**Computed values for crystals of space group P-4m2: net spin moments per atom**

The following table gives calculated values for 10 crystals of space group P-4m2: the net spin moments per atom, obtained with r2SCAN in VASP. The crystal structures were relaxed beforehand with PBEsol. The mean atomic mass is simply worked out from the formula, not obtained from the calculations. Calculations of this kind do not show whether all of these crystals can be made, and some of them exist only on paper.

```
crystal     mean atomic mass (u)  net moment per atom (μB)
TaVO4                       49.3                      0.33
Fe2Co3Ni3                   58.1                      1.60
TiNbO4                      34.1                      0.17
Li12ReMoN8                  21.7                      0.05
HfVO4                       48.9                      0.17
Hf2TiMoO8                   52.4                      0.16
Co2Ni3Ru3                   74.6                      0.88
MnFeNi3Pd3                  75.8                      1.28
Li2VSe2                     44.6                      0.60
Mn2TeSe                     79.1                      2.50
```

The largest net spin moment per atom belongs to Mn2TeSe, at 2.50 μB. The smallest net spin moment per atom belongs to Li12ReMoN8, at 0.05 μB. On the whole, the net spin moment per atom and the mean atomic mass rise together: where the net spin moment per atom is larger, the mean atomic mass is mostly higher too. Not every pair follows the tendency. Li2VSe2 has the larger net spin moment per atom (0.60 μB, compared with 0.16 μB for Hf2TiMoO8), yet its mean atomic mass is lower (44.6 u, compared with 52.4 u).